## Calculated surface energy and density of states near the Fermi level of films with (100) faces

The table below lists the surface energy and density of states near the Fermi level of 7 films with (100) faces. All values were calculated with optB88-vdW in CP2K.

| crystal | crystal structure | film | surface energy (J/m²) | DOS within 0.2 eV of the Fermi level (states/eV per atom) |
|---|---|---|---|---|
| Sr2Pb3(100) | P4/mbm | 8.4 Å | 0.6 | 0.7 |
| ZrSi(100) | Pnma | 13.9 Å | 2.5 | 0.6 |
| HfH2(100) | I4/mmm | 3.5 Å | 1.9 | 0.5 |
| SrPd2As2(100) | I4/mmm | 6.5 Å | 0.9 | 0.5 |
| HfSi(100) | Pnma | 13.8 Å | 2.6 | 0.5 |
| NiCu5(100) | C2/m | 6.1 Å | 1.6 | 0.4 |
| PdSi(100) | Pnma | 11.1 Å | 1.7 | 0.4 |

At the two ends of the range in surface energy are HfSi(100), with 2.6 J/m², and Sr2Pb3(100), with 0.6 J/m². For these crystals, the surface energy and the density of states near the Fermi level appear to vary independently of each other.